## Crystals of space group P-43m that contain carbon, calculated lattice parameters a

The lattice parameters a below were calculated for 8 crystals of space group P-43m that contain carbon with PBE, using ABINIT. The mean atomic mass is derived from the formula alone.

```
crystal	a (Å)	mean atomic mass (u)
SiC7	3.8115	14.02
SnC7	4.0243	25.35
ZrSn3C4	5.1010	61.92
Si5C3	4.6643	22.06
Si7C	5.1948	26.08
Si3C5	4.2005	18.04
Zr3SnC4	5.1035	55.05
Si3SnC4	4.5526	31.38
```

The largest lattice parameter a belongs to Si7C (5.1948 Å), the smallest to SiC7 (3.8115 Å). Crystals with a higher mean atomic mass mostly have a larger lattice parameter a as well. ZrSn3C4 and Si7C break the pattern. The mean atomic mass of ZrSn3C4 is higher (61.92 u against 26.08 u), but its lattice parameter a is smaller (5.1010 Å against 5.1948 Å).